# Tellurium-doped crystals that contain germanium, with calculated distance to the site's neighbours and change in volume per atom

The table lists distance to the site's neighbours and change in volume per atom for 6 tellurium-doped crystals that contain germanium. All values were calculated with MACE-MPA-0 in MACE 0.3.16.

| crystal | crystal structure | defect | mean distance to neighbours (Å) | change in volume (%) |
|---|---|---|---|---|
| Ge | P6_3/mmc | Te-doped, cell of 72 atoms | 2.720 | 0.73 |
| Be2SiGeAs4 | I-4 | Te-doped, cell of 32 atoms | 2.553 | 1.39 |
| ZnGeAs2 | I-42d | Te-doped, cell of 32 atoms | 2.705 | 1.83 |
| Cu2GeS3 | Imm2 | Te-doped, cell of 30 atoms | 2.599 | 2.76 |
| GeO2 | rutile | Te-doped, cell of 24 atoms | 2.113 | 6.98 |
| In2Ge2O7 | Fd-3m | Te-doped, cell of 44 atoms | 2.536 | 7.76 |

The distance to the site's neighbours mostly runs against the change in volume per atom. A larger change in volume per atom tends to mean a smaller distance to the site's neighbours. An example that breaks the trend is Te-doped ZnGeAs2, whose change in volume per atom of 1.83 % is larger than the 1.39 % of Te-doped Be2SiGeAs4, but whose distance to the site's neighbours of 2.705 Å is larger than the 2.553 Å of Te-doped Be2SiGeAs4. The change in volume per atom of Te-doped In2Ge2O7 is 7.76 %, the largest here. The change in volume per atom of Te-doped Ge is 0.73 %, the smallest here.